### Crystals that contain titanium: density, volume per atom and formation energy

For this exercise we computed the density, volume per atom and formation energy of 7 crystals that contain titanium with PBEsol, using the unnamed plane-wave code, and collected the results in the following table.

```
crystal             density (g/cm³)  volume per atom (Å³)  formation energy (eV/atom)
TiTa (P3m1)                  10.914                  17.4                       0.160
Ti3In (P4/mmm)                6.095                  17.6                      -0.119
LaTiAl4 (P6/mmm)              4.151                  19.6                      -0.352
Ti3TaSi4 (Pmmm)               6.259                  14.5                      -0.540
Ti4AlRu5 (P4/mmm)             8.610                  14.0                      -0.765
KLaTi2Se6 (P4/mmm)            5.133                  24.2                      -1.240
TiTl2F6 (P-3m1)               6.572                  16.0                      -2.740
```

Of all the crystals here, TiTa has the highest density (10.914 g/cm³), while LaTiAl4 has the lowest (4.151 g/cm³). As a rule, though not without exceptions, the crystals whose density is higher are those whose volume per atom is smaller. You can see an exception in TiTa and Ti3TaSi4: TiTa has the higher density of the two, 10.914 g/cm³ compared with 6.259 g/cm³, and still its volume per atom (17.4 Å³) is larger than that of Ti3TaSi4 (14.5 Å³). The mean atomic mass of TiTa is 114.4 u, compared with 54.6 u for Ti3TaSi4. Because density is this mass divided by the volume per atom, the heavier atoms of TiTa make it the denser crystal even though its volume per atom is larger.